Films that contain germanium: ionisation energy, minimum direct gap and electron affinity

For 19 films that contain germanium, r2SCAN calculations in GPAW yield the ionisation energy, minimum direct gap and electron affinity shown in the table.

```
crystal          crystal structure                              film  ionisation energy (eV)  minimum direct gap (eV)  electron affinity (eV)
GeSnN2(010)                   Ima2                            11.5 Å                     4.5                      1.3                    3.71
SiGe5(100)                   I-4m2                   6.0 Å, H-capped                     4.7                      1.7                    3.02
Ge3N4(0001)                 P6_3/m                             4.6 Å                     6.3                      0.7                    5.61
SiGeSn(11-20)                 P3m1                   8.3 Å, H-capped                     4.6                      1.4                    3.33
GeTe(11-20)                    R3m                             6.3 Å                     5.1                      0.9                    4.33
ZnGeN2(11-20)                  R3m                             9.6 Å                     5.4                      0.5                    4.91
Si2Ge3Sn(11-20)               P3m1                   8.1 Å, H-capped                     4.7                      1.4                    3.25
HfGeO4(100)                   Cmmm                            12.9 Å                     8.2                      1.7                    6.51
GeSnO4(001)                 I4_1/a                            10.7 Å                     8.2                      2.0                    6.26
Ca2Ge(010)                    Pnma                             7.2 Å                     3.3                      0.2                    3.04
Ge2TeSe(010)                    Cm                             6.1 Å                     5.2                      1.0                    4.30
Si2GeN4(010)                P2_1/m                             4.4 Å                     6.1                      1.0                    5.16
Si3Ge(100)                  Pmn2_1                   7.8 Å, H-capped                     5.0                      2.3                    3.01
GeSn(100)                     Pmna                   6.4 Å, H-capped                     4.7                      1.4                    3.64
TiGeO4(010)                   Cmmm                             6.5 Å                     8.2                      2.2                    5.99
Si4GeSn(010)                  Imm2                   6.0 Å, H-capped                     4.3                      1.2                    3.08
Cu2GeS3(010)                    Cc                            16.7 Å                     5.2                      0.7                    4.49
Mg2Ge(111)            antifluorite                             7.3 Å                     3.4                      1.2                    2.41
Ge4H(0001)                       –  13 Å, H-capped, H at the surface                     4.6                      0.3                    4.29
```

HfGeO4(100) tops the table in electron affinity with 6.51 eV. Mg2Ge(111) sits at the bottom with 2.41 eV. In general, where the ionisation energy is higher, the electron affinity is larger too. The trend fails for Si3Ge(100) against GeSnN2(010): Si3Ge(100) leads in ionisation energy (5.0 eV against 4.5 eV), but its electron affinity is smaller (3.01 eV against 3.71 eV).